### A table of shear modulus, formation energy and density of states near the Fermi level for crystals that contain tungsten

We calculated the shear modulus, formation energy and density of states near the Fermi level for 17 crystals that contain tungsten, using r2SCAN in the unnamed code, and collected the results in the table that follows.

| crystal | shear modulus (GPa) | formation energy (eV/atom) | DOS within 0.2 eV of the Fermi level (states/eV per atom) |
|---|---|---|---|
| WMoSi2Ge2 (P4mm) | 177 | -0.161 | 0.10 |
| WMoSi2Ge2 (P4/mmm) | 177 | -0.171 | 0.10 |
| W2MoC3 (P-6m2) | 277 | -0.227 | 0.16 |
| TaWSi2Ge2 (P4/mmm) | 161 | -0.171 | 0.22 |
| ZrWC (P3m1) | 106 | -0.417 | 0.33 |
| WMoC (I-4m2) | 187 | -0.057 | 0.37 |
| TiWN (P3m1) | 140 | -0.853 | 0.42 |
| Al3W2 (I4/mmm) | 73 | 0.074 | 0.43 |
| TaWMoN3 (P3m1) | 182 | -0.613 | 0.45 |
| TiWGe2 (P4mm) | 91 | -0.138 | 0.48 |
| VWC (Pmn2_1) | 164 | -0.387 | 0.49 |
| TiTaRuW (F-43m) | 78 | -0.118 | 0.53 |
| Re2W3 (R-3m) | 171 | 0.053 | 0.64 |
| TaVW2 (P4/mmm) | 68 | -0.033 | 0.78 |
| Ni4W (I4/m) | 106 | -0.062 | 0.87 |
| Nb3Al2W3 (R32) | 89 | -0.145 | 0.90 |
| Au4W (I4/m) | 31 | 0.450 | 0.91 |

W2MoC3 comes out with the highest shear modulus in the table, 277 GPa, while Au4W has the lowest, 31 GPa. On the whole, the higher the density of states near the Fermi level, the lower the shear modulus, as a rule rather than without fail. Compare TaWMoN3 with TaWSi2Ge2. The density of states near the Fermi level is higher for TaWMoN3 (0.45 states/eV per atom against 0.22 states/eV per atom), but the shear modulus of TaWMoN3 is higher (182 GPa against 161 GPa). Likewise, if you compare Re2W3 with Al3W2, you find that the density of states near the Fermi level of Re2W3 is higher, at 0.64 states/eV per atom versus 0.43 states/eV per atom, but the shear modulus of Re2W3 (171 GPa) is higher than that of Al3W2 (73 GPa). The mean shear modulus is 200 GPa for the 5 crystals that contain molybdenum and 106 GPa for all the rest.